**Calculated minimum optical phonon frequency and maximum zone-centre phonon frequency without LO shift of crystals of two elements**

This exercise uses calculated data for 10 crystals of two elements. The table gives minimum optical phonon frequency and maximum zone-centre phonon frequency without LO shift, obtained with MACE-MPA-0 in MACE. The calculations do not produce the mean atomic mass. That value is fixed by the composition of each crystal.

```
crystal  structure  min. optical phonon at Γ (cm⁻¹)  max. phonon at Γ, no LO shift (cm⁻¹)  mean atomic mass (u)
V3Re7         P3m1                             −129                                 197.6                145.63
Ir3O8         Cmmm                              −97                                 783.3                 64.06
PtPb4         Ccce                               30                                  96.5                204.78
Al5Ni         Amm2                               58                                 324.5                 32.27
CoPd5         C2/m                               74                                 215.3                 98.51
Pd3Se2         R32                               84                                 141.2                 95.44
Hf3N4        I-43d                               92                                 642.6                 84.50
Ir6Ru         C2/m                              121                                 181.6                179.20
FeW3         Fm-3m                              139                                 215.7                151.84
Al2Ir       I4/mmm                              185                                 437.2                 82.06
```

A tendency appears when we sort by the maximum zone-centre phonon frequency without LO shift. As the maximum zone-centre phonon frequency without LO shift becomes higher, the mean atomic mass mostly becomes lower. An exception to the trend: FeW3 has a higher maximum zone-centre phonon frequency without LO shift than Pd3Se2 (215.7 cm⁻¹ against 141.2 cm⁻¹), but a higher mean atomic mass (151.84 u against 95.44 u).

Likewise, Hf3N4 does not follow the tendency when set beside Al5Ni. Its maximum zone-centre phonon frequency without LO shift of 642.6 cm⁻¹ is higher than the 324.5 cm⁻¹ of Al5Ni. Its mean atomic mass of 84.50 u is nevertheless higher than the 32.27 u of Al5Ni. Split the table into two groups. The 3 crystals that contain iridium have a mean maximum zone-centre phonon frequency without LO shift of 467.4 cm⁻¹. The others have a mean of 261.9 cm⁻¹. Look at the signs of the phonon frequencies in the table. A negative value marks an imaginary frequency. Such a frequency tells us that this form of the structure is not stable.